Here are the calculated change in volume per atom and distance to the site's neighbours of 15 tin-doped crystals. Method: PBEsol, run in the unnamed code.

| crystal | crystal structure | defect | change in volume (%) | mean distance to neighbours (Å) |
|---|---|---|---|---|
| Ga6Sb3As2P | Cm | Sn-doped, cell of 24 atoms | −0.147 | 2.597 |
| Ga5InBAs7 | R3m | Sn-doped, cell of 56 atoms | 0.395 | 2.592 |
| W | bcc | Sn-doped, cell of 54 atoms | 0.409 | 2.799 |
| AlAs | zinc blende | Sn-doped, cell of 54 atoms | 0.677 | 2.616 |
| La2ScInO6 | P2_1/c | Sn-doped, cell of 40 atoms | 0.880 | 2.163 |
| Pt | fcc | Sn-doped, cell of 27 atoms | 0.902 | 2.779 |
| Ga2AsP | Cm | Sn-doped, +2% biaxial strain in the (010) plane, cell of 32 atoms | 1.139 | 2.600 |
| Mg2Si | antifluorite | Sn-doped, cell of 48 atoms | 1.251 | 2.846 |
| InP | rock salt | Sn-doped, cell of 54 atoms | 1.280 | 2.941 |
| Ga2In5As7 | R3m | Sn-doped, cell of 42 atoms | 1.444 | 2.700 |
| GaAlAs2 | P3m1 | Sn-doped, cell of 48 atoms | 1.526 | 2.627 |
| WSi2 | I4/mmm | Sn-doped, cell of 48 atoms | 2.024 | 2.746 |
| TiO2 | P4_2/mnm | Sn-doped, cell of 24 atoms | 2.289 | 2.049 |
| Cu | fcc | Sn-doped, cell of 27 atoms | 3.304 | 2.607 |
| B | R-3m | Sn-doped, cell of 48 atoms | 5.074 | 2.148 |

Across the table, the distance to the site's neighbours ranges from 2.049 Å for Sn-doped TiO2 to 2.941 Å for Sn-doped InP. There is no clear trend between distance to the site's neighbours and change in volume per atom among these crystals. Compare Sn-doped Ga5InBAs7 and Sn-doped Cu. Their distance to the site's neighbours is almost the same, 2.592 Å and 2.607 Å, but the change in volume per atom differs: 0.395 % against 3.304 %.